**Calculated surface energy and mean nearest-neighbour distance for films with (0001) faces**

Below are calculated values of the surface energy and mean nearest-neighbour distance for 7 films with (0001) faces, obtained with LDA in CP2K.

| crystal | crystal structure | film | surface energy (J/m²) | mean nearest-neighbour distance (Å) |
|---|---|---|---|---|
| Si3N4(0001) | P6_3/m | 4.4 Å | 3.283 | 1.655 |
| Ge3N4(0001) | P6_3/m | 7.7 Å | 2.442 | 1.767 |
| VSi2(0001) | P6_222 | 8.4 Å | 2.545 | 2.447 |
| Al(0001) | P6_3/mmc | 4.7 Å | 0.893 | 2.790 |
| Ag(0001) | hcp | 4.7 Å | 1.126 | 2.846 |
| Sb(0001) | R-3m | 18.4 Å | 0.327 | 2.902 |
| In(0001) | P6_3/mmc | 19.0 Å | 0.469 | 3.228 |

There is a general tendency for the mean nearest-neighbour distance to be smaller where the surface energy is higher. A counterexample is VSi2(0001), whose surface energy (2.545 J/m²) is higher than that of Ge3N4(0001) (2.442 J/m²) but whose mean nearest-neighbour distance (2.447 Å) is larger than the value for Ge3N4(0001) (1.767 Å). At one end of the range sits In(0001), whose mean nearest-neighbour distance is 3.228 Å, and at the other end sits Si3N4(0001), with 1.655 Å.